## Table of density and mean nearest-neighbour distance for crystals that contain tin

Using VASP 6.6.1 with LDA+U, density and mean nearest-neighbour distance were calculated for 11 crystals that contain tin. The table gives the results. Mean atomic mass follows from the chemical formula alone and is given for comparison.

| crystal | structure | density (g/cm³) | mean nearest-neighbour distance (Å) | mean atomic mass (u) |
|---|---|---|---|---|
| BaSn2PbO6 | P4/mmm | 8.35 | 2.1976 | 67.8 |
| YbWSnO6 | P4mm | 8.09 | 1.9708 | 63.5 |
| BaSnO3 | cubic perovskite | 7.30 | 2.2227 | 60.8 |
| ZnAu2SnS4 | I-42m | 6.85 | 2.3542 | 88.3 |
| CuAgHgSnSe4 | I-4 | 6.71 | 2.4450 | 100.8 |
| CdMoSnO6 | P312 | 6.32 | 1.9782 | 47.0 |
| LaSn2O6 | I-42m | 6.19 | 2.0753 | 52.5 |
| SnSO | P4/nmm | 6.10 | 2.3664 | 55.6 |
| CdCuAgSnSe4 | I-4 | 6.02 | 2.4431 | 89.8 |
| LaTiSnO6 | I-4 | 5.56 | 2.0029 | 44.6 |
| WSnO5 | I4mm | 4.92 | 1.8528 | 54.6 |

A higher mean atomic mass tends to come with a larger mean nearest-neighbour distance in this set. Not every pair fits. BaSn2PbO6 has 67.8 u for the mean atomic mass and SnSO has 55.6 u, but the mean nearest-neighbour distance of BaSn2PbO6 (2.1976 Å) is smaller than that of SnSO (2.3664 Å). Of all entries, CuAgHgSnSe4 has the largest mean nearest-neighbour distance (2.4450 Å) and WSnO5 the smallest (1.8528 Å). With mean atomic masses of 55.6 u and 54.6 u, SnSO and WSnO5 are close, but their mean nearest-neighbour distances of 2.3664 Å and 1.8528 Å are not.